Exercise: maximum gap near the Fermi level and change in volume per atom of point defects in crystals that contain iodine

This exercise uses calculated data for 10 point defects in crystals that contain iodine. The table gives maximum gap near the Fermi level and change in volume per atom, obtained with rev-vdW-DF2 in VASP.

```
crystal  crystal structure                      defect  max. gap near the Fermi level (eV)  change in volume (%)
La2GeI2               R-3m                    7.14% Te                               0.333                −0.412
BiI                   C2/m   S-doped, cell of 24 atoms                               0.412                −2.731
IrTe6I3               R-3c  Ru-doped, cell of 40 atoms                               0.625                −0.597
InI                   Cmcm   S-doped, cell of 24 atoms                               0.831                −5.025
BiIO                P4/nmm  Ge-doped, cell of 24 atoms                               0.860                −1.660
BiSeI                 Pnma  Te-doped, cell of 24 atoms                               0.863                −0.823
SbSeI                 Pnma                      25% Te                               0.988                −1.841
GeI2             CdI2 type  Ga-doped, cell of 27 atoms                               1.235                −0.956
SbSI                  Pnma  Se-doped, cell of 24 atoms                               1.240                −1.631
SbI3                   R-3                    12.5% Zn                               1.991                −2.629
```

Sorting by the maximum gap near the Fermi level does not put the change in volume per atom in any clear order. The two quantities appear unrelated here. The largest maximum gap near the Fermi level in the table belongs to SbI3 with 12.5% Zn, at 1.991 eV. The smallest belongs to La2GeI2 with 7.14% Te, at 0.333 eV.